The table lists volume per atom and density for 9 crystals of space group Cmmm, calculated with PBE in VASP. Mean atomic masses come from the formulas, not from the calculations. Volumes from PBE tend to be slightly larger than measured ones. Densities are therefore slightly too low.

```
crystal  mean atomic mass (u)  volume per atom (Å³)  density (g/cm³)
Zn3S4                   46.34                  22.7              3.4
TiB4                    18.22                   8.3              3.6
Be2SbP3                 38.78                  16.3              3.9
MgCdSe                  71.90                  29.3              4.1
Se                      78.97                  31.5              4.2
Zr2NbC3                 51.90                  13.6              6.3
AgSn2                  115.10                  24.7              7.7
Ta2AlN2                 83.38                  15.5              8.9
Hf3C4                   83.36                  14.2              9.7
```

The density is highest for Hf3C4, at 9.7 g/cm³, and lowest for Zn3S4, at 3.4 g/cm³. The density and the mean atomic mass tend to rise together: a higher density mostly comes with a higher mean atomic mass. An exception: Hf3C4 has a higher density than AgSn2 (9.7 g/cm³ against 7.7 g/cm³), while its mean atomic mass is lower (83.36 u against 115.10 u). Although the atoms of AgSn2 are heavier than those of Hf3C4, AgSn2 is less dense. The reason is volume per atom: 24.7 Å³ for AgSn2, 14.2 Å³ for Hf3C4.